Lattice parameter c, density and minimum direct gap of crystals of space group I4_1/amd

The table below lists the lattice parameter c, density and minimum direct gap of 10 crystals of space group I4_1/amd, all calculated with SCAN+rVV10 in VASP 6.6.1.

```
crystal	c (Å)	density (g/cm³)	minimum direct gap (eV)
HfSiO4	5.95	7.10	6.41
YVO4	6.28	4.27	3.30
BiVO4	6.45	6.30	2.80
LaVO4	6.54	4.68	3.43
LiAlO2	8.25	3.57	7.49
MgHfN2	9.07	8.77	1.13
LiScO2	9.18	3.47	4.49
LiInO2	9.18	5.95	3.21
CaHfN2	9.45	8.06	0.43
HfZnN2	9.48	10.17	2.13
```

No other crystal in the table reaches the minimum direct gap of LiAlO2, 7.49 eV, and none falls below that of CaHfN2, 0.43 eV. Crystals with a higher density tend to have a smaller minimum direct gap.

The rule does not hold for every pair. HfSiO4 has a higher density than YVO4 (7.10 g/cm³ against 4.27 g/cm³), yet a larger minimum direct gap (6.41 eV against 3.30 eV). A mean minimum direct gap of 4.45 eV for the 7 crystals that contain oxygen stands against 1.23 eV for all the others.